Computed density and volume per atom for crystals of space group Imm2

Using GPAW at the PBEsol level, I obtained the density and volume per atom of 17 crystals of space group Imm2, as listed below. The mean atomic mass is not a result of my calculations. It follows directly from the formula.

| crystal | mean atomic mass (u) | density (g/cm³) | volume per atom (Å³) |
|---|---|---|---|
| YTaW2Mo2 | 138.2 | 12.771 | 18.0 |
| MgZn2Se3 | 65.3 | 4.596 | 23.6 |
| AlGa2As3 | 65.2 | 4.705 | 23.0 |
| AlIn2N3 | 49.8 | 6.081 | 13.6 |
| Al3GaSbAs3 | 62.1 | 4.225 | 24.4 |
| Al5GaIn2As8 | 64.6 | 4.441 | 24.2 |
| Co3PtRuSi10 | 50.3 | 6.103 | 13.7 |
| Si4GeC | 32.8 | 3.255 | 16.7 |
| CsRbPdIBr5 | 94.6 | 4.765 | 33.0 |
| CoNiCu | 60.4 | 9.316 | 10.8 |
| Ge5SnPb4 | 131.1 | 7.066 | 30.8 |
| AlGa2Sb3 | 88.6 | 5.120 | 28.7 |
| Nb2P2SeS | 59.8 | 6.051 | 16.4 |
| CsRbSiI5Br | 106.8 | 4.592 | 38.6 |
| Si3C | 24.1 | 2.712 | 14.7 |
| Ge7C3 | 54.4 | 5.711 | 15.8 |
| HfSi2SnO8 | 40.1 | 6.555 | 10.2 |

In this table CsRbSiI5Br has the largest volume per atom, 38.6 Å³, and HfSi2SnO8 the smallest, 10.2 Å³. Crystals with a larger volume per atom mostly have a higher mean atomic mass as well. The tendency does not hold for Si4GeC and CoNiCu: although the volume per atom of Si4GeC (16.7 Å³) is larger than that of CoNiCu (10.8 Å³), the mean atomic mass of Si4GeC (32.8 u) is lower than that of CoNiCu (60.4 u).